# Calculated formation energy, phonon-limited resistivity at 300 K and lattice parameter a across crystals of space group R-3c

Calculations with PBEsol in the unnamed code supplied the formation energy, phonon-limited resistivity at 300 K and lattice parameter a shown here for 6 crystals of space group R-3c.

| crystal | formation energy (eV/atom) | resistivity from phonons at 300 K (μΩ cm) | a (Å) |
|---|---|---|---|
| Zr3N | −1.02 | 55 | 5.61 |
| Zr3C | −0.43 | 78 | 5.67 |
| NbAl5 | −0.24 | 14 | 5.02 |
| Al5Mo | −0.24 | 20 | 4.91 |
| TiAl5 | −0.21 | 36 | 4.99 |
| Al5W | −0.15 | 18 | 4.90 |

Among all entries, Zr3C shows the highest phonon-limited resistivity at 300 K (78 μΩ cm) and NbAl5 the lowest (14 μΩ cm). In general, a larger lattice parameter a goes with a higher phonon-limited resistivity at 300 K in this table. Consider NbAl5 and Al5Mo. Although the lattice parameter a of NbAl5 is larger (5.02 Å against 4.91 Å), its phonon-limited resistivity at 300 K is lower: 14 μΩ cm against 20 μΩ cm.